### Crystals of space group Immm that contain boron: Young's modulus, lattice parameter a, bulk modulus and formation energy

This data set holds 6 crystals of space group Immm that contain boron with their Young's modulus, lattice parameter a, bulk modulus and formation energy, all calculated with MACE-MPA-0 using MACE.

```
crystal  Young's modulus (GPa)   a (Å)  bulk modulus (GPa)  formation energy (eV/atom)
ReB4                    467.56  2.9625               295.2                      −0.076
MoB4                    503.29  2.9756               272.9                      −0.175
WB4                     465.32  2.9993               262.7                      −0.053
ZrVB4                   480.44  3.0897               235.4                      −0.768
LuTiB4                  522.12  3.1099               242.5                      −0.802
YScB4                   353.52  3.1869               183.1                      −0.677
```

In most pairs of crystals, the one with the larger lattice parameter a had the lower formation energy. Not every pair followed it. WB4 had a larger lattice parameter a than ReB4 (2.9993 Å against 2.9625 Å), but a formation energy of −0.053 eV/atom, which was higher than the −0.076 eV/atom of ReB4. The formation energy was highest for WB4 and lowest for LuTiB4, with values of −0.053 eV/atom and −0.802 eV/atom.